This table collects calculated effective electron mass, minimum direct gap, maximum zone-centre phonon frequency without LO shift and volume per atom for 10 crystals of space group P4/mmm, obtained with r2SCAN+rVV10 as implemented in the unnamed code.

```
crystal    electron mass (mₑ)  minimum direct gap (eV)  max. phonon at Γ, no LO shift (cm⁻¹)  volume per atom (Å³)
K2BrCl                    0.4                    5.349                                   156                 32.76
HfAl2PbO6                 0.5                    3.493                                   868                 10.05
CaHfAl2O6                 0.6                    3.376                                   858                  9.61
SrHfAl2O6                 0.6                    3.247                                   871                  9.89
ScPb2SbO6                 0.3                    2.743                                   802                 13.25
HfAl2SnO6                 0.5                    2.525                                   859                  9.95
TaInSn2O6                 0.3                    2.079                                   785                 13.55
HfGe2SnO6                 0.3                    1.980                                   832                 13.15
TaInGe2O6                 0.3                    1.970                                   832                 13.10
Mg2ZrTiO6                 0.3                    1.853                                   917                 12.26
```

At 917 cm⁻¹, the maximum zone-centre phonon frequency without LO shift of Mg2ZrTiO6 is the highest in the table, while K2BrCl has the lowest, 156 cm⁻¹. In general, a higher maximum zone-centre phonon frequency without LO shift goes with a smaller volume per atom in this table, though not in every case. Compared with CaHfAl2O6, Mg2ZrTiO6 has the higher maximum zone-centre phonon frequency without LO shift (917 cm⁻¹ against 858 cm⁻¹), but its volume per atom, 12.26 Å³, is larger than the 9.61 Å³ of CaHfAl2O6.